I calculated the density of states near the Fermi level and change in volume per atom of 8 point defects in crystals that contain carbon with revTPSS. The program used was VASP 6.6.1. The results are collected in the table.

| crystal | crystal structure | defect | DOS within 0.4 eV of the Fermi level (states/eV per atom) | change in volume (%) |
|---|---|---|---|---|
| B13C2 | R-3m | Se-doped, cell of 30 atoms | 0.085 | 3.638 |
| HfNbCN | P3m1 | S-doped, cell of 36 atoms | 0.233 | 2.531 |
| NbSiC2 | P3m1 | 25% Ga | 0.293 | 2.559 |
| Sc3AlC | Pm-3m | 25% Ga | 0.322 | -0.592 |
| Hf2TiCN2 | P-3m1 | Sn-doped, cell of 24 atoms | 0.350 | 2.678 |
| Zr3TaAl2C2 | P3m1 | O-doped, cell of 32 atoms | 0.357 | -1.088 |
| Ta2Nb2CN3 | P3m1 | 25% Bi | 0.412 | 5.951 |
| HfTiC | R3m | 25% P, +0.5% biaxial strain in the (0001) plane | 0.638 | 2.207 |

The change in volume per atom does not show a clear connection to the density of states near the Fermi level here. The table spans values of the change in volume per atom from -1.088 % to 5.951 %. The top value is found for Ta2Nb2CN3 with 25% Bi. The bottom value is found for O-doped Zr3TaAl2C2.